We look at 17 crystals that contain nickel in this table. The density, degree of spin polarisation near the Fermi level and volume per atom were calculated with PBEsol, using SIESTA.

| crystal | structure | density (g/cm³) | degree of spin polarisation (%) | volume per atom (Å³) |
|---|---|---|---|---|
| ZnCdNiO3 | Imm2 | 6.1 | 88.08 | 12.81 |
| Cs2TlNiF6 | Fm-3m | 6.1 | 82.21 | 17.55 |
| NiPd | WC type | 10.8 | 82.11 | 12.75 |
| CoNi3 | P6_3/mmc | 9.3 | 79.44 | 10.47 |
| Ni3Pd | Cu3Au type | 10.2 | 78.71 | 11.52 |
| NiPd | C2/m | 10.9 | 78.06 | 12.58 |
| Co2NiCu | Pmm2 | 9.4 | 69.59 | 10.65 |
| FeNi3 | I4/mmm | 9.1 | 67.44 | 10.61 |
| NiAu | WC type | 15.0 | 67.15 | 14.18 |
| Fe2CoNi | I4/mmm | 8.8 | 48.89 | 10.84 |
| CaNi5 | P6/mmm | 7.0 | 48.73 | 13.12 |
| FeNiPt2 | P3m1 | 15.8 | 44.88 | 13.29 |
| GaNi3 | Cu3Au type | 9.2 | 41.40 | 11.05 |
| CoNi4AgSn2 | R3m | 9.8 | 35.14 | 13.59 |
| MnCoNi2 | P3m1 | 9.3 | 13.08 | 10.31 |
| V2NiPt3Si2 | Pm | 12.2 | 6.61 | 13.66 |
| MnCoNi2B2 | Fmm2 | 8.1 | 6.17 | 8.64 |

The highest degree of spin polarisation near the Fermi level belongs to ZnCdNiO3 (88.08 %). The lowest degree of spin polarisation near the Fermi level belongs to MnCoNi2B2 (6.17 %). In this table, the degree of spin polarisation near the Fermi level and the density show no clear relation. Cs2TlNiF6 and NiPd (WC type) have nearly the same degree of spin polarisation near the Fermi level, 82.21 % and 82.11 %. Their density differs clearly: 6.1 g/cm³ against 10.8 g/cm³. The 3 crystals that contain palladium have a mean degree of spin polarisation near the Fermi level of 79.63 %. For the others the mean is 49.91 %.